Crystals of three elements: effective hole mass, effective electron mass and band gap

The following effective hole mass, effective electron mass and band gap values were obtained from VASP calculations with LDA. The set comprised 7 crystals of three elements. All calculations used structures previously relaxed at the r2SCAN+rVV10 level.

```
crystal           hole mass (mₑ)  electron mass (mₑ)  band gap (eV)
Sn2SeS (Pmn2_1)            0.317               0.210            0.6
Y2Ge2Te5 (P-3m1)           0.394               0.169            0.9
Ge2TeSe (Pmc2_1)           0.423               0.239            0.5
PbHCl2 (P2_1/c)            1.188               0.773            0.6
W2Te3S (Cm)                1.542               0.504            0.7
Mo4Te5S3 (Cm)              2.064               0.609            0.5
SnHCl2 (P2_1/c)            2.097               1.579            3.1
```

The effective electron mass ranged from 0.169 mₑ for Y2Ge2Te5 to 1.579 mₑ for SnHCl2. As a rule, where the effective hole mass was larger, the effective electron mass was larger too. Against the tendency, Y2Ge2Te5 shows a larger effective hole mass than Sn2SeS (0.394 mₑ vs. 0.317 mₑ), while its effective electron mass is smaller (0.169 mₑ vs. 0.210 mₑ). Of the entries, 4 contain tellurium. Their mean effective electron mass was 0.380 mₑ, against 0.854 mₑ for the others.